**Computed values for films that contain carbon: density of states near the Fermi level and surface energy**

The table below lists the density of states near the Fermi level and surface energy of 9 films that contain carbon, all calculated with PBEsol in GPAW 26.7.0.

| crystal | crystal structure | film | DOS within 0.2 eV of the Fermi level (states/eV per atom) | surface energy (J/m²) |
|---|---|---|---|---|
| GeC3(100) | Imm2 | 5.7 Å | 0.190 | 0.742 |
| Zr2CN(11-20) | R-3m | 8.2 Å | 0.266 | 3.207 |
| Ti2CN(110) | P4/mmm | 4.2 Å | 0.357 | 1.800 |
| TiTaCN(11-20) | R3m | 6.1 Å | 0.428 | 3.300 |
| Ta2VC3(010) | Immm | 10.9 Å | 0.447 | 1.698 |
| Ti2CO(11-20) | R-3m | 7.5 Å | 0.472 | 2.904 |
| Ti4CN3(010) | C2/m | 6.0 Å | 0.515 | 3.257 |
| Hf4CN(100) | Cmmm | 7.5 Å | 0.798 | 2.629 |
| Mo6C5(110) | C2/m | 4.4 Å | 0.801 | 2.519 |

The density of states near the Fermi level spans a range from 0.190 states/eV per atom for GeC3(100) up to 0.801 states/eV per atom for Mo6C5(110). If one sorts the table by density of states near the Fermi level, the surface energy shows no clear pattern along the list.